Results for crystals that contain tin: maximum zone-centre phonon frequency without LO shift and elastic constant C11

This memo collects calculated maximum zone-centre phonon frequency without LO shift and elastic constant C11 for 18 crystals that contain tin. The calculations were run with PET-OMAD-S in UPET.

```
crystal,structure,"max. phonon at Γ, no LO shift (cm⁻¹)",C11 (GPa)
Mo6SnPb,Pm-3,240,417.8
Cs2Mg5Sn3,I4/mmm,260,47.3
Si3Ge3Sn2,P3m1,429,106.2
TaGeSnC,P3m1,674,125.7
In2AgSn2,I4/mmm,113,67.9
GeSnTeSe,P4/mmm,116,84.1
Zn3Pt3Sn2,R3m,218,73.9
TiGeSnC,P3m1,687,111.8
MgSn2Br6,P-31m,204,43.1
Si5Ge2Sn3,R3m,465,94.5
SiSn,P6_3/mmc,434,97.1
KSn2PCl6,P4/mmm,206,62.3
ZnSnTe2,R-3m,141,70.7
CaSn2BiAs,P3m1,152,50.3
CdSnAsP,R3m,284,77.0
Al7Sn,P4/mmm,289,92.4
CdSnP2,R3m,333,96.8
Si3Ge5Sn2,R3m,377,107.8
```

The maximum zone-centre phonon frequency without LO shift and the elastic constant C11 mostly move in the same direction. A crystal with a higher maximum zone-centre phonon frequency without LO shift usually also has a higher elastic constant C11. Compare Cs2Mg5Sn3 and GeSnTeSe: the maximum zone-centre phonon frequency without LO shift is higher for Cs2Mg5Sn3 (260 cm⁻¹ as opposed to 116 cm⁻¹), yet the elastic constant C11 of Cs2Mg5Sn3 is lower, at 47.3 GPa against 84.1 GPa. The 6 crystals that contain germanium have a mean maximum zone-centre phonon frequency without LO shift of 458 cm⁻¹. For the others, the mean is 240 cm⁻¹. Of the crystals in the table, TiGeSnC has the highest maximum zone-centre phonon frequency without LO shift, at 687 cm⁻¹, and In2AgSn2 has the lowest, at 113 cm⁻¹.